# On the change in volume per atom and substitution energy of zinc-doped crystals

The following table contains the change in volume per atom and substitution energy of 9 zinc-doped crystals. These values were obtained by calculation with PET-OMat-S, run in UPET.

| crystal | crystal structure | defect | change in volume (%) | substitution energy (eV) |
|---|---|---|---|---|
| LaMg2Al3 | P6/mmm | Zn-doped, cell of 36 atoms | -0.982 | -0.34 |
| GaBP2 | R3m | Zn-doped, +1% biaxial strain in the (0001) plane, cell of 28 atoms | 0.195 | 0.52 |
| NaZrAl4 | Pm | Zn-doped, cell of 24 atoms | -0.157 | 0.20 |
| AlIn3P4 | R3m | Zn-doped, cell of 32 atoms | -0.003 | 0.96 |
| LiMg7 | P-6m2 | Zn-doped, cell of 32 atoms | -1.408 | -0.04 |
| CuAg | R-3m | Zn-doped, cell of 32 atoms | 0.499 | -0.45 |
| MgMn | CsCl type | Zn-doped, cell of 32 atoms | 0.370 | -0.75 |
| LiPd2Sn | Heusler | Zn-doped, cell of 32 atoms | 0.565 | 0.54 |
| NiCu | P4/mmm | Zn-doped, cell of 32 atoms | 0.463 | -0.59 |

Of the crystals in the table, Zn-doped AlIn3P4 had the highest substitution energy, at 0.96 eV, and Zn-doped MgMn the lowest, at -0.75 eV. Across these crystals, the change in volume per atom varied without any evident pattern with respect to the substitution energy. A mean substitution energy of -0.38 eV was found for the 3 crystals that contain magnesium, against 0.20 eV for the rest.

Defect energies were computed for neutral defects, with atoms exchanged against the pure elements.